This table holds the formation energy, maximum atomic spin moment and band gap on the k-point mesh of 10 crystals that contain nickel, calculated with PBE+U in VASP 6.6.1. Gaps under 0.1 eV are given as zero.

| crystal | structure | formation energy (eV/atom) | max. spin moment of an atom (μB) | gap on the k-point mesh (eV) |
|---|---|---|---|---|
| Mn2Ni2OF6 | Fd-3m | -2.400 | 4.68 | 2.6 |
| Ba2Mg2NiF10 | C2/m | -3.696 | 1.84 | 5.8 |
| Sr2NiBi2O6 | Cmce | -2.026 | 1.68 | 0.0 |
| Eu2Ni9Cu3P7 | P-6 | -0.566 | 6.66 | 0.0 |
| TiNi2O5 | C2/c | -1.812 | 1.47 | 0.0 |
| V2NiP2O10 | P2_1/c | -2.478 | 1.80 | 1.6 |
| Ca2MnNiO5 | Ima2 | -2.362 | 3.14 | 0.0 |
| VTl2NiO4 | Imma | -1.241 | 1.75 | 0.0 |
| TlNi3F7 | Imma | -2.205 | 1.85 | 3.2 |
| Gd3Ni4Si2P2 | Immm | -0.970 | 6.92 | 0.0 |

There is no clear tendency linking maximum atomic spin moment and formation energy among these entries. Gd3Ni4Si2P2 has the largest maximum atomic spin moment in the table, 6.92 μB, and TiNi2O5 has the smallest maximum atomic spin moment, 1.47 μB. The maximum atomic spin moment is almost equal for Ba2Mg2NiF10 and TlNi3F7, 1.84 μB against 1.85 μB, yet the formation energy differs clearly, -3.696 eV/atom against -2.205 eV/atom. Taking only the 3 crystals that contain phosphorus, I get a mean maximum atomic spin moment of 5.13 μB, against 2.34 μB for all other entries.